**Crystals that contain barium and their calculated maximum zone-centre phonon frequency without LO shift and volume per atom**

For 9 crystals that contain barium we calculated the maximum zone-centre phonon frequency without LO shift and volume per atom with MACE-MPA-0, using MACE 0.3.16, and the results are collected in the table below.

| crystal | structure | max. phonon at Γ, no LO shift (cm⁻¹) | volume per atom (Å³) |
|---|---|---|---|
| BaPb3O4 | I4mm | 449.92 | 23.6 |
| Ba2Ti2Te3Se3 | P-6m2 | 258.92 | 29.9 |
| Ba2SrTi3O9 | Amm2 | 791.04 | 13.1 |
| BaTiPb2O6 | P4mm | 765.33 | 15.3 |
| Ba2TaFeO6 | Fm-3m | 737.03 | 13.9 |
| BaNaCeAsO6 | F-43m | 693.53 | 13.9 |
| Ba3HfGeO7 | I4mm | 618.00 | 15.3 |
| BaCaZrTiO6 | F-43m | 792.87 | 13.6 |
| Ba2NbBiO6 | Pmm2 | 705.40 | 18.2 |

BaCaZrTiO6 stands out with the highest maximum zone-centre phonon frequency without LO shift, 792.87 cm⁻¹, whereas the lowest value, 258.92 cm⁻¹, is found for Ba2Ti2Te3Se3. There is a general tendency for the maximum zone-centre phonon frequency without LO shift to be lower where the volume per atom is larger. BaTiPb2O6 and BaNaCeAsO6 run against this tendency. Although the volume per atom of BaTiPb2O6 is larger, 15.3 Å³ as against 13.9 Å³, its maximum zone-centre phonon frequency without LO shift (765.33 cm⁻¹) is higher than that of BaNaCeAsO6 (693.53 cm⁻¹).